## Volume per atom, formation energy and density for crystals that contain tin

The volume per atom, formation energy and density below were calculated for 11 crystals that contain tin with SevenNet-l3i5, using SevenNet 0.13.0. The mean atomic mass is not a calculated result. It follows from the formula.

| crystal | structure | volume per atom (Å³) | formation energy (eV/atom) | mean atomic mass (u) | density (g/cm³) |
|---|---|---|---|---|---|
| SnPbTe2 | R-3m | 34.2 | -0.36 | 145.3 | 7.06 |
| Sn2Te3Se | R-3m | 33.8 | -0.14 | 116.5 | 5.73 |
| SiSn3 | I-42d | 25.3 | 0.19 | 96.1 | 6.30 |
| Si2GeSn | R3m | 24.6 | 0.08 | 61.9 | 4.18 |
| ZrSnO3 | cubic perovskite | 14.8 | -2.26 | 51.6 | 5.79 |
| Fe2CoSn | F-43m | 13.6 | -0.02 | 72.3 | 8.86 |
| TiSnPb2O6 | I4mm | 13.5 | -1.83 | 67.7 | 8.35 |
| CaCuSnO4 | I4mm | 12.1 | -1.54 | 40.9 | 5.62 |
| Hf4Si2GeSnO16 | P-4m2 | 11.8 | -2.81 | 50.7 | 7.13 |
| Hf3SnO8 | P-4m2 | 11.5 | -2.99 | 65.2 | 9.40 |
| ZnAl4SnO8 | C2/m | 10.9 | -2.20 | 30.0 | 4.58 |

A larger volume per atom tends to go with a higher mean atomic mass. Si2GeSn and Fe2CoSn break the pattern. The volume per atom of Si2GeSn is larger (24.6 Å³ against 13.6 Å³), but its mean atomic mass is lower (61.9 u against 72.3 u). The 6 entries that contain oxygen average 12.4 Å³ in volume per atom, against 26.3 Å³ for all other entries. Volume per atom ranges from 10.9 Å³ for ZnAl4SnO8 to 34.2 Å³ for SnPbTe2.